## Density of states near the Fermi level, work function and surface energy for films with (111) faces that contain palladium

The data set covers 11 films with (111) faces that contain palladium. For each crystal it gives density of states near the Fermi level, work function and surface energy, calculated with PBE using VASP.

```
crystal     crystal structure    film  DOS within 0.2 eV of the Fermi level (states/eV per atom)  work function (eV)  surface energy (J/m²)
PdSe2(111)               Pa-3   7.2 Å                                                      0.675               5.419                    0.6
PdPt3(111)         Cu3Au type   4.6 Å                                                      2.204               5.538                    1.5
LiPd3(111)         Cu3Au type   9.0 Å                                                      1.128               4.671                    1.1
FePd3(111)         Cu3Au type   9.0 Å                                                      0.886               4.956                    1.4
Fe3Pd(111)         Cu3Au type   8.6 Å                                                      1.235               4.651                    1.8
Ni3Pd(111)         Cu3Au type   8.4 Å                                                      1.812               5.002                    1.7
LaPd3(111)         Cu3Au type  12.2 Å                                                      0.336               3.632                    1.1
CoPd3(111)         Cu3Au type   6.7 Å                                                      1.440               4.959                    1.4
Al2Pd(111)       antifluorite  17.2 Å                                                      0.393               4.069                    1.1
Cu3Pd(111)         Cu3Au type   4.3 Å                                                      0.436               4.932                    1.3
Pd(111)                   fcc  15.9 Å                                                      2.265               5.221                    1.3
```

Where the density of states near the Fermi level is higher, the work function is usually larger too. Fe3Pd(111) and PdSe2(111) run against this tendency. The density of states near the Fermi level of Fe3Pd(111) is higher, at 1.235 states/eV per atom against 0.675 states/eV per atom. Yet its work function is smaller, at 4.651 eV against 5.419 eV. The density of states near the Fermi level ranges from 0.336 states/eV per atom for LaPd3(111) to 2.265 states/eV per atom for Pd(111).